For this part of the report we calculated the distance to the site's neighbours and change in volume per atom of 15 point defects in crystals that contain oxygen using CHGNet 0.3.0 in the chgnet package, and the results are collected in the table.

```
crystal   crystal structure                                                             defect  mean distance to neighbours (Å)  change in volume (%)
ZnCdO2                   Cm                                                             25% Cu                             2.05                −3.725
La2BiO2              I4/mmm                                         Mo-doped, cell of 25 atoms                             3.84                −3.328
K2NiO2               I4/mmm  Ca-doped, −1% biaxial strain in the (001) plane, cell of 25 atoms                             2.40                −1.996
HfWO4                  Cmmm                                         Sc-doped, cell of 24 atoms                             2.12                −0.981
CoPdO2                 R-3m                                                             25% Fe                             1.98                −0.549
TiO2                   Imma   V-doped, +3% biaxial strain in the (100) plane, cell of 30 atoms                             1.97                −0.289
MgZnO2                P-6m2                                         Cu-doped, cell of 32 atoms                             2.10                −0.129
Sr3SiO                 Imma                                         Ge-doped, cell of 40 atoms                             3.62                 0.300
LuTaO4                 C2/c                                          W-doped, cell of 24 atoms                             1.95                 0.363
Mn3O4              I4_1/amd                                         Cd-doped, cell of 28 atoms                             2.18                 1.500
BaCu3O4                Cmmm                                         Au-doped, cell of 32 atoms                             2.04                 2.007
MgAlInO4                R3m                                         Na-doped, cell of 28 atoms                             2.17                 2.563
Bi2SeO2              I4/mmm                                                             25% Pb                             2.47                 3.062
AlCuO2             P6_3/mmc                                         As-doped, cell of 32 atoms                             2.07                 3.656
Ga2O3                  C2/m                                                           12.5% Hg                             2.14                 5.551
```

Of all the crystals in the table, Mo-doped La2BiO2 has the largest distance to the site's neighbours (3.84 Å) and W-doped LuTaO4 the smallest (1.95 Å). In this table we could not see any clear relation between the distance to the site's neighbours and the change in volume per atom.